### Crystals that contain sulfur, with band gaps

Listed: band gaps of 12 crystals that contain sulfur, computed with PBE in Elk 10.4.9. The mean atomic mass column is fixed by composition and is not a result of the calculations.

```
crystal             mean atomic mass (u)  band gap (eV)
BeS (zinc blende)                   20.5          3.148
Li8Se3S (Pm-3m)                     27.0          2.978
MgS (rock salt)                     28.2          2.750
CaS (rock salt)                     36.1          2.385
MgZn3S4 (P-43m)                     43.6          2.261
SiTeS (I2_12_12_1)                  62.6          1.155
KTaSO2 (P4/mmm)                     56.8          0.834
MnS (rock salt)                     43.5          0.000
Li2CuS2 (P-4m2)                     28.3          0.000
Sn4Se3S (Pm-3m)                     93.0          0.000
Ga2TeS (R-3m)                       74.8          0.000
GaInS2 (P4/mmm)                     62.2          0.000
```

- A close match in mean atomic mass is found for MgZn3S4 and MnS, at 43.6 u and 43.5 u. In band gap they are clearly apart, at 2.261 eV and 0.000 eV.
- A higher mean atomic mass mostly goes with a smaller band gap here.
- Against this trend, the band gap of SiTeS (1.155 eV) is larger than that of MnS (0.000 eV), even though the mean atomic mass of SiTeS (62.6 u) is higher than that of MnS (43.5 u).